For 8 crystals that contain tin, the volume per atom, effective electron mass, density and effective hole mass were calculated with LDA, using SIESTA. The values are collected below.

```
crystal    structure  volume per atom (Å³)  electron mass (mₑ)  density (g/cm³)  hole mass (mₑ)
SnSiO4          P321                19.192                 0.5            3.040            1.40
Sn3O4         P2_1/c                15.751                 0.5            6.327            1.25
Sr2HfSnO6       P4/m                13.110                 0.5            7.200            1.09
Ba2TiSnO6     P4/mmm                13.037                 0.6            6.843            1.30
In2SiSnO7         Cm                12.865                 0.3            5.731            2.39
TiSnPb2O6       I4mm                12.698                 0.3            8.853            0.57
SnF4            C2/c                10.779                 0.4            5.999            1.33
SiGe2SnO8       Cmm2                 9.608                 0.3            6.050            1.35
```

Of the crystals in the table, SnSiO4 has the largest volume per atom, 19.192 Å³, and SiGe2SnO8 the smallest, 9.608 Å³. In most cases a crystal whose effective electron mass is larger than another's also has a volume per atom that is larger. Compare Ba2TiSnO6 and SnSiO4: the effective electron mass is 0.6 mₑ for Ba2TiSnO6 and 0.5 mₑ for SnSiO4, while the volume per atom is 13.037 Å³ and 19.192 Å³. So here the larger effective electron mass goes with the smaller volume per atom. Measured volumes are usually a little larger than those from LDA, so the calculated densities are a little high. Not all of these crystals are necessarily possible to make. The calculations do not settle that, and some exist only on paper.